The table lists the maximum atomic spin moment, work function and density of states near the Fermi level of 10 films that contain iron, calculated with LDA in SIESTA 5.4.2. The geometries were not optimised in these runs but taken from relaxations performed with PBE.

```
crystal         crystal structure                    film  max. spin moment of an atom (μB)  work function (eV)  DOS within 0.2 eV of the Fermi level (states/eV per atom)
Ga2Fe3Ni3(111)                  –  8 Å, Ni at the surface                             2.431                4.85                                                       0.86
GaFe3(111)                      –  8 Å, Fe at the surface                             2.505                4.89                                                       0.97
FeCoNi2B2(110)               Fmm2                   3.6 Å                             2.640                4.55                                                       0.89
Fe2Ni3(001)                  Immm                  12.6 Å                             2.680                4.49                                                       1.00
Fe3Co(010)                      –  8 Å, Co at the surface                             2.749                4.83                                                       0.96
Fe2Co3Pt(100)                   –  8 Å, Pt at the surface                             2.773                5.06                                                       1.18
FeNi3(111)             Cu3Au type                   4.1 Å                             2.925                5.03                                                       1.27
Fe2Co5(100)                  C2/m                   7.9 Å                             2.951                4.14                                                       1.32
Fe3Ni2(0001)                 R-3m                   8.2 Å                             3.133                3.65                                                       1.44
FeNiPt2(110)               P4/mmm                   5.8 Å                             3.193                5.29                                                       1.45
```

The maximum atomic spin moment ranges from 2.431 μB for Ga2Fe3Ni3(111) to 3.193 μB for FeNiPt2(110). In general, the maximum atomic spin moment is larger where the density of states near the Fermi level is higher, although the trend is not strict. The tendency does not hold for GaFe3(111) and FeCoNi2B2(110). Although GaFe3(111) has a higher density of states near the Fermi level (0.97 states/eV per atom, against 0.89 states/eV per atom for FeCoNi2B2(110)), its maximum atomic spin moment of 2.505 μB is smaller than the 2.640 μB of FeCoNi2B2(110).